Elastic constant C13, Young's modulus and mean nearest-neighbour distance across crystals that contain potassium

This memo reports elastic constant C13, Young's modulus and mean nearest-neighbour distance for 16 crystals that contain potassium. All values come from PET-MAD-S 1.6 calculations in UPET.

```
crystal    structure  C13 (GPa)  Young's modulus (GPa)  mean nearest-neighbour distance (Å)
K2Sn2CS         P3m1       11.1                     46                               2.6684
K4BrCl3         R-3m       13.0                     27                               3.1669
K2HgAs      P6_3/mmc        6.6                     15                               3.2465
K2AlF5        P4/mmm       14.2                     56                               2.0474
K2Ge2SbP        P3m1       19.5                     47                               2.8436
KAlF4          I-4m2       15.2                     29                               1.8676
K6BiSb         P-6m2        4.0                     19                               3.5654
K2MgCl2F2     I4/mmm       18.8                     33                               2.2451
K6ZnTe4       P6_3mc       13.1                     20                               3.1407
K4HgAs2         R-3m        8.0                     18                               2.9915
K2ZrWO6       P4/mmm       54.3                    251                               2.1281
K6MgTe4       P6_3mc       12.5                     18                               3.1947
K2Na3Br5      I4/mmm        6.9                     28                               2.9833
K2Na3F5       I4/mmm       15.7                     59                               2.3163
K2MgI4        I4/mmm        9.2                     18                               3.0672
K2Na2PBr        P4mm       12.6                     22                               2.9918
```

The mean nearest-neighbour distance ranges from 1.8676 Å for KAlF4 up to 3.5654 Å for K6BiSb. In general, where the Young's modulus is higher, the mean nearest-neighbour distance is smaller. One exception is K4BrCl3 compared with K4HgAs2. Its Young's modulus is higher (27 GPa against 18 GPa), while its mean nearest-neighbour distance is larger (3.1669 Å against 2.9915 Å). The pair of K2Na3F5 and KAlF4 likewise runs against the trend. Although K2Na3F5 has a higher Young's modulus (59 GPa, against 29 GPa), its mean nearest-neighbour distance is larger, at 2.3163 Å compared with 1.8676 Å for KAlF4.

Whether all of these crystals can be made lies outside what these calculations show, and some of them exist only on paper.